Listed below are the substitution energy and distance to the site's neighbours of 10 cadmium-doped crystals, as calculated with PET-OMat-S+D3(BJ) using UPET.

| crystal | crystal structure | defect | substitution energy (eV) | mean distance to neighbours (Å) |
|---|---|---|---|---|
| Al3InO6 | R3 | Cd-doped, cell of 40 atoms | 2.268 | 2.295 |
| MgH2O2 | – | Cd-doped, sheet, cell of 35 atoms | 3.845 | 2.311 |
| ScN | zinc blende | Cd-doped, cell of 32 atoms | 5.049 | 2.279 |
| InSe | P-6m2 | Cd-doped, cell of 32 atoms | 0.529 | 2.690 |
| Na3AgO | Pm-3m | Cd-doped, cell of 35 atoms | 0.020 | 3.331 |
| SbBr3 | R-3 | Cd-doped, cell of 32 atoms | −0.284 | 2.793 |
| InB3Sb2P2 | R3m | Cd-doped, cell of 32 atoms | 0.227 | 2.468 |
| Zn6SeS5 | P3m1 | Cd-doped, cell of 36 atoms | 0.403 | 2.531 |
| Al2GaInO6 | R3 | Cd-doped, cell of 40 atoms | 2.279 | 2.296 |
| AlGaSbAs | Pmm2 | Cd-doped, cell of 32 atoms | 0.689 | 2.692 |

Of the crystals listed, Cd-doped Na3AgO has the largest distance to the site's neighbours (3.331 Å) and Cd-doped ScN the smallest distance to the site's neighbours (2.279 Å). Where the substitution energy is higher, the distance to the site's neighbours is mostly smaller. Counter to this tendency, the distance to the site's neighbours of Cd-doped AlGaSbAs (2.692 Å) is larger than that of Cd-doped InB3Sb2P2 (2.468 Å), even though the substitution energy of Cd-doped AlGaSbAs is higher (0.689 eV vs 0.227 eV).

All defects were treated as neutral. Their energies are given for exchange of atoms with the pure elements.